For 11 crystals that contain carbon we compute the volume per atom, maximum atomic spin moment and formation energy with PBE in VASP 6.6.1. The table gives the values. We take the mean atomic mass directly from the formula, not from the calculations. We do not establish here that all of these crystals can be made. Some of them exist only on paper.

| crystal | structure | volume per atom (Å³) | max. spin moment of an atom (μB) | formation energy (eV/atom) | mean atomic mass (u) |
|---|---|---|---|---|---|
| Fe3Re2C | P4_12_12 | 11.50 | 1.6 | 0.21 | 91.99 |
| TiV2CN2 | P-6m2 | 9.26 | 0.6 | -0.90 | 31.63 |
| Ga2Co21C6 | Fm-3m | 9.51 | 1.6 | 0.04 | 49.97 |
| V2Fe3C2 | C2/c | 9.49 | 1.3 | -0.17 | 41.92 |
| Fe2CuPd3C | Fd-3m | 12.79 | 2.8 | 0.24 | 72.36 |
| Cr3Au3C | Fd-3m | 14.57 | 2.5 | 0.77 | 108.42 |
| Ta3Mn2FeC | Fd-3m | 13.29 | 1.5 | -0.34 | 102.94 |
| Cr4PdPC2 | I4/mcm | 10.35 | 1.0 | 0.16 | 46.18 |
| Mn2FeSnC | P4/mmm | 11.71 | 1.4 | -0.03 | 59.29 |
| MnSi12C2 | Imma | 14.64 | 0.0 | 0.33 | 27.73 |
| V3Fe3C4 | Amm2 | 9.21 | 1.4 | 0.19 | 36.84 |

The largest value of the maximum atomic spin moment belongs to Fe2CuPd3C (2.8 μB) and the smallest to MnSi12C2 (0.0 μB). The table shows a tendency for the mean atomic mass to increase with the maximum atomic spin moment. A case that does not fit is the comparison of Fe2CuPd3C (maximum atomic spin moment 2.8 μB, mean atomic mass 72.36 u) with Ta3Mn2FeC (maximum atomic spin moment 1.5 μB, mean atomic mass 102.94 u), where the larger maximum atomic spin moment is accompanied by a lower mean atomic mass. Another exception concerns V3Fe3C4 and Cr4PdPC2. The maximum atomic spin moment of V3Fe3C4 reaches 1.4 μB, while that of Cr4PdPC2 is 1.0 μB, but the mean atomic mass of V3Fe3C4 is lower at 36.84 u compared with 46.18 u for Cr4PdPC2.